Calculated band gaps of crystals that contain phosphorus

For 7 crystals that contain phosphorus, the band gaps were calculated with PBE+D3 using CP2K 2026.2, and the results are collected below. The geometries come from a prior relaxation with PBEsol. Unlike the calculated columns, the mean atomic mass comes from the formula.

```
crystal,band gap (eV),mean atomic mass (u)
Al5As2P3 (Imm2),1.357,37.8
LuPO4 (I4_1/amd),6.067,45.0
CaCd2P2 (P-3m1),0.953,65.4
AlIn3AsP3 (Aem2),0.929,67.4
In2PN (R3m),0.000,68.7
Ga5SbAs3P (R3m),0.000,72.6
GaIn4As2P3 (R3m),0.000,77.2
```

The band gap is usually smaller where the mean atomic mass is higher. The trend does not hold for LuPO4 and Al5As2P3, among others: LuPO4 has the higher mean atomic mass of the two (45.0 u against 37.8 u) but a larger band gap (6.067 eV against 1.357 eV).